## Product of resistivity and mean free path and density of states near the Fermi level of crystals of two elements

Each row is one of 12 crystals of two elements. The product of resistivity and mean free path and density of states near the Fermi level come from calculations with PBEsol. The program was VASP.

| crystal | structure | resistivity × mean free path (×10⁻¹⁶ Ω m²) | DOS within 0.2 eV of the Fermi level (states/eV per atom) |
|---|---|---|---|
| Sc2Co | I4/mcm | 13.3 | 1.2 |
| ScAl | Fd-3m | 9.5 | 1.2 |
| Cu2Ag | P4/nmm | 8.4 | 0.3 |
| NiRu | P-3m1 | 5.5 | 1.4 |
| Sc2C | P-3m1 | 15.1 | 0.9 |
| NiRu2 | I4/mmm | 4.8 | 1.2 |
| AlCu | CsCl type | 9.0 | 0.3 |
| LaIn2 | Imma | 23.9 | 0.7 |
| ZrCl2 | fluorite | 11.7 | 1.7 |
| CuAu2 | I4/mmm | 8.4 | 0.3 |
| NbC | WC type | 7.0 | 0.8 |
| AlCo3 | P-6m2 | 9.0 | 0.8 |

The product of resistivity and mean free path says little about the density of states near the Fermi level here. The two do not follow each other in any clear way. The largest product of resistivity and mean free path belongs to LaIn2, with 23.9 ×10⁻¹⁶ Ω m². The smallest product of resistivity and mean free path belongs to NiRu2, with 4.8 ×10⁻¹⁶ Ω m².